### The band gaps of crystals with the zinc-blende structure that contain nitrogen from calculation

For 6 crystals with the zinc-blende structure that contain nitrogen, the table gives the band gaps as calculated with r2SCAN in VASP 6.6.1. The structures had been relaxed with PBE before these calculations. Unlike the other columns, the mean atomic mass follows directly from the formula.

```
crystal,mean atomic mass (u),band gap (eV)
GaN,42,1.9
InN,64,0.0
BN,12,5.0
AlN,20,3.9
NbN,53,0.0
VN,32,0.0
```

For BN 5.0 eV, AlN 3.9 eV, GaN 1.9 eV, InN 0.0 eV, where only one element changes down a group, each step decreases the band gap. Where the band gap is larger, the mean atomic mass is mostly lower. Compared with VN, GaN has the larger band gap (1.9 eV against 0.0 eV), yet its mean atomic mass is higher, at 42 u against 32 u.